Here are the mean nearest-neighbour distance and minimum direct gap of 13 films with (100) faces that contain oxygen. None of these values is taken from experiment: each comes from my own PBEsol calculation in Quantum ESPRESSO 7.5.

| crystal | crystal structure | film | mean nearest-neighbour distance (Å) | minimum direct gap (eV) |
|---|---|---|---|---|
| PbO2(100) | Pbcn | 10.1 Å | 2.119 | 0.252 |
| Sb2PClO(100) | P4/nmm | 7.8 Å | 2.394 | 0.638 |
| ZnCdO2(100) | Pmn2_1 | 8.5 Å | 1.979 | 0.743 |
| In2O3(100) | Pbcn | 8.0 Å | 2.086 | 1.208 |
| CsNa3O2(100) | C2/m | 20.1 Å | 2.367 | 1.348 |
| TiO2(100) | – | 12 Å, O at the surface | 1.843 | 2.019 |
| GaInO3(100) | C2/m | 6.4 Å | 1.914 | 2.036 |
| SrTiO3(100) | I4/mcm | 8.2 Å | 1.992 | 2.468 |
| ZrHfO4(100) | Pmmn | 5.4 Å | 2.067 | 2.547 |
| ZrO2(100) | P4_2/nmc | 5.4 Å | 2.061 | 2.590 |
| SiGeO4(100) | Cmmm | 15.2 Å | 1.782 | 2.761 |
| YVO4(100) | I4_1/amd | 10.7 Å | 1.794 | 2.988 |
| LiTaO3(100) | Cmcm | 9.9 Å | 1.894 | 3.396 |

The mean nearest-neighbour distance and the minimum direct gap tend to move in opposite directions: where the mean nearest-neighbour distance is larger, the minimum direct gap is mostly smaller. One counterexample is ZrO2(100) compared with TiO2(100). Its mean nearest-neighbour distance is larger (2.061 Å versus 1.843 Å), while its minimum direct gap is larger (2.590 eV versus 2.019 eV). The same happens for ZrHfO4(100) and ZnCdO2(100). Of the two, ZrHfO4(100) has the larger mean nearest-neighbour distance (2.067 Å, compared with 1.979 Å for ZnCdO2(100)), and still its minimum direct gap, 2.547 eV, is larger than the 0.743 eV I get for ZnCdO2(100). Among these crystals, the minimum direct gap of LiTaO3(100) is largest, at 3.396 eV, while that of PbO2(100) is smallest, at 0.252 eV.